I calculated the mean nearest-neighbour distance, band gap and formation energy for 9 crystals of space group C2 with r2SCAN, using VASP 6.6.1, and put the results in the table below.

```
crystal         mean nearest-neighbour distance (Å)  band gap (eV)  formation energy (eV/atom)
Zr2Si3Ge                                      2.673          0.000                      -0.518
Ge7Pb5                                        2.736          0.000                       0.260
AlGa3In2Sb2As4                                2.542          0.295                      -0.336
Ga3In5Te8                                     2.774          0.440                      -0.357
Zr3HfSe4S4                                    2.527          0.492                      -1.551
Cd2TeSe                                       2.711          0.960                      -0.646
Si2GePbO8                                     1.672          2.466                      -2.103
TiSn2O6                                       1.920          3.450                      -2.249
Ta2Pb3O8                                      1.991          3.478                      -2.224
```

For the 3 crystals that contain oxygen, the mean band gap is 3.131 eV. For all the others it is 0.364 eV. Crystals with a larger band gap mostly have a lower formation energy, though not in every case. A case that breaks the pattern is AlGa3In2Sb2As4. Its band gap is larger than that of Zr2Si3Ge (0.295 eV vs. 0.000 eV), and still its formation energy is higher, -0.336 eV/atom against -0.518 eV/atom for Zr2Si3Ge.